The density, density of states near the Fermi level and formation energy shown here for 6 crystals of three elements were not measured but calculated, with rVV10 as implemented in VASP.

| crystal | density (g/cm³) | DOS within 0.2 eV of the Fermi level (states/eV per atom) | formation energy (eV/atom) |
|---|---|---|---|
| Ti2CS2 (I4/mmm) | 3.190 | 0.4 | -0.8220 |
| NbSn2S6 (P-3m1) | 4.323 | 0.3 | -0.6668 |
| CoNi2Si6 (P-3m1) | 4.758 | 0.2 | -0.2939 |
| CdSnTe2 (P4mm) | 5.916 | 0.4 | -0.0556 |
| Al4Ni3Rh (P4/mmm) | 6.343 | 0.5 | -0.7328 |
| ReBrN (P-6m2) | 10.354 | 0.6 | 0.4905 |

The density of states near the Fermi level and the density tended to rise together: where the density of states near the Fermi level was higher, the density was usually higher as well. This did not hold for Ti2CS2 and CoNi2Si6. The density of states near the Fermi level of Ti2CS2, 0.4 states/eV per atom, exceeded that of CoNi2Si6, 0.2 states/eV per atom, but the density of Ti2CS2 was lower, at 3.190 g/cm³ against 4.758 g/cm³. Among these crystals, CoNi2Si6 had the lowest density of states near the Fermi level (0.2 states/eV per atom) and ReBrN the highest (0.6 states/eV per atom).